Calculations with r2SCAN in the unnamed plane-wave code give the Debye temperature, elastic constant C13 and minimum direct gap listed below for 13 crystals that contain indium.

```
crystal,structure,elastic Debye temperature (K),C13 (GPa),minimum direct gap (eV)
Li2ScInO4,I-4m2,574.1,80.0,4.103
YAlGaInO6,R3,575.8,89.4,3.597
GaInO3,R-3,510.0,126.6,2.600
Ga2InN3,P-3m1,606.9,93.7,1.880
Y3Sc2InN6,P3m1,633.3,90.0,1.493
ScAl2InN4,P4/mmm,820.0,156.2,1.464
GaInN2,P3m1,471.7,96.1,0.669
GaInAg2Se4,I-4,186.0,47.8,0.616
AgInTe2,I-42d,160.8,36.1,0.548
In2AsP,P-4m2,273.6,49.3,0.524
GaIn3As2P2,R3m,294.3,35.3,0.459
InAgS2,R-3m,228.0,53.5,0.434
Ga3InAs4,P3m1,313.4,29.3,0.373
```

Among these crystals, the Debye temperature of ScAl2InN4 is the highest, at 820.0 K. That of AgInTe2 is the lowest, at 160.8 K. The elastic constant C13 broadly follows the Debye temperature: where the Debye temperature is higher, the elastic constant C13 is mostly higher too. The tendency does not hold for every pair. For YAlGaInO6, the Debye temperature is higher than for GaInN2 (575.8 K and 471.7 K), but the elastic constant C13 is lower (89.4 GPa and 96.1 GPa). For the 3 crystals that contain silver, the Debye temperature averages 191.6 K. The other crystals average 507.3 K.